# Formation energy, mean nearest-neighbour distance, density and band gap across crystals that contain scandium

This table lists 6 crystals that contain scandium. For each one it gives the formation energy, mean nearest-neighbour distance, density and band gap. All values were calculated with RPBE in Quantum ESPRESSO.

```
crystal   structure  formation energy (eV/atom)  mean nearest-neighbour distance (Å)  density (g/cm³)  band gap (eV)
YScAl2O6        R32                      -3.022                                1.964              4.6           4.02
ScAlO3         R-3c                      -2.976                                1.945              4.0           3.96
Sc2CdO4      spinel                      -2.703                                2.162              4.6           2.80
ScInN2       P4/mmm                      -0.573                                2.312              6.2           0.37
YScN2        P4/mmm                      -1.568                                2.374              5.0           0.17
ScBe5        P6/mmm                      -0.192                                2.281              2.3           0.00
```

For the mean nearest-neighbour distance, the two ends are YScN2 at 2.374 Å and ScAlO3 at 1.945 Å. Now compare the band gap with the mean nearest-neighbour distance. A larger band gap mostly comes with a smaller mean nearest-neighbour distance. But look at YScAl2O6 and ScAlO3. YScAl2O6 has the larger band gap, 4.02 eV against 3.96 eV. Yet its mean nearest-neighbour distance is larger: 1.964 Å against 1.945 Å. With RPBE, the band gaps usually come out too small compared to measurement.